### The elastic constant C11 and longitudinal speed of sound of crystals of two elements

Calculations with optB88-vdW in CP2K give the elastic constant C11 and longitudinal speed of sound of the 13 crystals of two elements listed in the table below.

```
crystal    structure  C11 (GPa)  longitudinal speed of sound (km/s)
NbC        rock salt      645.9                               8.574
TiC        rock salt      518.3                              10.091
TiRu       CsCl type      418.6                               6.532
HfB        rock salt      397.2                               5.131
BaB6           Pm-3m      373.2                               8.622
TaC      zinc blende      328.2                               5.466
NbP           I4_1md      324.8                               7.129
RuSe2           Pa-3      294.7                               5.718
TaAs         WC type      236.8                               5.053
LaS        rock salt      206.1                               4.919
NiSi2       fluorite      169.0                               6.410
ZnS        rock salt      141.7                               5.595
YIn3      Cu3Au type       84.5                               3.490
```

The longitudinal speed of sound spans a range from 3.490 km/s for YIn3 up to 10.091 km/s for TiC. The elastic constant C11 tends to follow the longitudinal speed of sound. Crystals whose longitudinal speed of sound is higher mostly show a higher elastic constant C11, though not in every case. The tendency does not hold for NiSi2 and HfB. Here the crystal with the higher longitudinal speed of sound, NiSi2 (6.410 km/s against 5.131 km/s), has the lower elastic constant C11: 169.0 GPa against 397.2 GPa. The 3 crystals that contain carbon have a mean longitudinal speed of sound of 8.044 km/s, the others one of 5.860 km/s. NbC and BaB6 have nearly the same longitudinal speed of sound, 8.574 km/s and 8.622 km/s, but clearly different elastic constant C11: 645.9 GPa for NbC and 373.2 GPa for BaB6.